Calculated maximum shift of a host atom, defect formation energy and outward shift of the neighbours are given for 13 point defects in crystals that contain scandium. The calculations were done with PBE in VASP.

```
crystal     crystal structure                                       defect  max. shift of a host atom (Å)  defect formation energy (eV)  mean outward shift of neighbours (Å)
ScAl2InN4                P2/m          Al-on-In antisite, cell of 32 atoms                           0.16                         -3.05                                -0.136
Sc2In                P6_3/mmc  Sc vacancy (11-fold site), cell of 35 atoms                           0.11                          1.27                                -0.092
SrSc2HfGe2               I4mm   Ge vacancy (9-fold site), cell of 29 atoms                           0.55                          2.48                                 0.044
ScTaMo4                 F-43m                 Mo vacancy, cell of 23 atoms                           0.16                          2.89                                -0.150
Sc2AlGaN4                 R3m   N vacancy (next to 6 Sc), cell of 31 atoms                           0.05                          3.99                                 0.049
ScInCu2O4                P2/m          In-on-Sc antisite, cell of 32 atoms                           0.06                          4.87                                 0.056
Sc3AlGa2N6               C2/m                 Ga vacancy, cell of 35 atoms                           0.14                          5.13                                 0.116
ScAlGaN3                 P3m1                 Ga vacancy, cell of 23 atoms                           0.12                          5.28                                 0.098
Ba2ScTaO6              P4/mmm   O vacancy (next to 2 Sc), cell of 29 atoms                           0.16                          5.36                                 0.097
ScAgS2                    R3m                 Sc vacancy, cell of 27 atoms                           0.56                          7.43                                 0.072
Sc6AlInN8                Pmmm   Sc vacancy (site 1 of 3), cell of 31 atoms                           0.20                          8.48                                 0.154
YSc2InN4                I-4m2   Sc vacancy (site 2 of 2), cell of 31 atoms                           0.22                          8.61                                 0.186
YScAlN3                  P3m1                 Sc vacancy, cell of 23 atoms                           0.17                          9.11                                 0.124
```

At the top of the range in outward shift of the neighbours stands the Sc vacancy in YSc2InN4, with 0.186 Å. At the bottom stands the Mo vacancy in ScTaMo4, with -0.150 Å. In most cases, a larger outward shift of the neighbours goes with a higher defect formation energy. Exceptions may occur. One exception is the Ga vacancy in Sc3AlGa2N6 compared with the Sc vacancy in ScAgS2: the Ga vacancy in Sc3AlGa2N6 has the larger outward shift of the neighbours of the two (0.116 Å against 0.072 Å), yet its defect formation energy is lower (5.13 eV against 7.43 eV). The defects are neutral. Their energies are given for atoms exchanged with the pure elements.